# Volume per atom and density for a set of crystals of four elements

The volume per atom and density listed here for 10 crystals of four elements are calculated values (PBE, SIESTA 5.4.2).

| crystal | volume per atom (Å³) | density (g/cm³) |
|---|---|---|
| BaSrBi5Sb (P4/mmm) | 33.268 | 8.68 |
| Al2GaSbAs2 (P3m1) | 26.162 | 4.18 |
| LaAgSO (P3m1) | 22.641 | 5.41 |
| La4SeSO4 (P2/m) | 20.626 | 5.88 |
| CdRh2Ge2Pb (Cm) | 18.857 | 9.84 |
| AlAgPtRu2 (I4mm) | 14.993 | 11.79 |
| NiPd5SiGe2 (Pm) | 14.865 | 9.48 |
| BaSrRuO4 (I4mm) | 14.820 | 6.24 |
| ZrSnPb2O6 (P4/mmm) | 14.505 | 8.25 |
| Mg2GeSnO6 (R3) | 10.905 | 5.12 |

The volume per atom is largest for BaSrBi5Sb (33.268 Å³) and smallest for Mg2GeSnO6 (10.905 Å³). No consistent trend links volume per atom and density in these data. To obtain the density in g/cm³, divide the mean atomic mass in u by the volume per atom in Å³ and multiply by 1.6605.